Table of effective electron mass, volume per atom and bulk modulus for crystals that contain niobium

The table below lists the effective electron mass, volume per atom and bulk modulus of 7 crystals that contain niobium, all calculated with PBE in the unnamed code.

| crystal | electron mass (mₑ) | volume per atom (Å³) | bulk modulus (GPa) |
|---|---|---|---|
| TaNb3O10 (Pm) | 1.167 | 17.876 | 21.4 |
| Nb2O5 (Pbam) | 0.991 | 17.848 | 21.9 |
| BaNbSbO6 (P312) | 0.658 | 16.221 | 82.9 |
| Lu2TaNbO8 (P2) | 3.391 | 12.234 | 94.3 |
| Y2TaNbO8 (P1) | 1.836 | 12.201 | 145.3 |
| Sc2TaNbO8 (P2) | 1.986 | 11.904 | 171.7 |
| Li2TaNbO6 (P4/m) | 0.463 | 11.573 | 146.8 |

Sorted from the highest bulk modulus to the lowest bulk modulus, the list starts with Sc2TaNbO8 at 171.7 GPa and ends with TaNb3O10 at 21.4 GPa. Crystals with a larger volume per atom tend to have a lower bulk modulus, though this is not a strict rule. An example that breaks the trend is Sc2TaNbO8, which has a larger volume per atom than Li2TaNbO6 (11.904 Å³ and 11.573 Å³) but a bulk modulus that is higher (171.7 GPa and 146.8 GPa).

Keep in mind that volumes from PBE tend to be slightly larger than measured ones, which makes the densities slightly too low.